### Crystals that contain iron: elastic constant C11 and elastic constant C44

For 8 crystals that contain iron, elastic constant C11 and elastic constant C44 were calculated with MEAM using LAMMPS. The results are given below. Mean atomic mass is given for reference and is fixed by the formula of each crystal.

| crystal | C11 (GPa) | mean atomic mass (u) | C44 (GPa) |
|---|---|---|---|
| FeCoNi6 (R-3m) | 309.47 | 58.4 | 20.7 |
| MnFeNi (I4mm) | 263.82 | 56.5 | 69.7 |
| MnFe2Ni9 (P-3m1) | 303.92 | 57.9 | 73.5 |
| Mn6FeNi7 (P4/mmm) | 70.15 | 56.9 | 83.8 |
| Mn3Fe2Ni5 (P4/mmm) | 100.18 | 57.0 | 89.8 |
| MnFeCo3Ni3 (P4mm) | 266.15 | 58.0 | 93.0 |
| Mn2FeCo (P4/mmm) | 189.92 | 56.2 | 97.3 |
| Fe2CoNi (I-4m2) | 246.24 | 57.3 | 100.4 |

A higher elastic constant C11 mostly goes with a higher mean atomic mass in this table. Compared with Mn3Fe2Ni5, MnFeNi has a higher elastic constant C11 (263.82 GPa against 100.18 GPa) but a lower mean atomic mass (56.5 u against 57.0 u), contrary to the tendency. The highest elastic constant C11 in the table belongs to FeCoNi6 (309.47 GPa), the lowest to Mn6FeNi7 (70.15 GPa).